# Density of states near the Fermi level and distance to the site's neighbours in a set of point defects in crystals that contain aluminium

The following table holds calculated values. It gives the density of states near the Fermi level and distance to the site's neighbours for 9 point defects in crystals that contain aluminium. The calculations used r2SCAN in GPAW.

| crystal | crystal structure | defect | DOS within 0.4 eV of the Fermi level (states/eV per atom) | mean distance to neighbours (Å) |
|---|---|---|---|---|
| AlNi | P3m1 | 16.7% Fe | 0.58 | 2.63 |
| Al | fcc | 12.5% In | 0.38 | 2.89 |
| Al2CuIr | Pmmm | 25% Si, −3% biaxial strain in the (100) plane | 0.34 | 2.73 |
| BaAl9Fe2 | P6/mmm | 25% Au | 0.34 | 2.61 |
| TiTaAlC | P-3m1 | Hf-doped, cell of 32 atoms | 0.31 | 2.21 |
| Nb4AlC3 | P6_3/mmc | 16.7% Ga | 0.30 | 3.01 |
| ZrAl3 | I4/mmm | 16.7% Zn | 0.28 | 2.90 |
| Al3PN2 | P3m1 | 25% C | 0.12 | 1.94 |
| LiAlGe | half-Heusler | As-doped, cell of 48 atoms | 0.10 | 2.64 |

The distance to the site's neighbours ranges from 1.94 Å for Al3PN2 with 25% C to 3.01 Å for Nb4AlC3 with 16.7% Ga. Sorting these crystals by density of states near the Fermi level gives no clear pattern in the distance to the site's neighbours.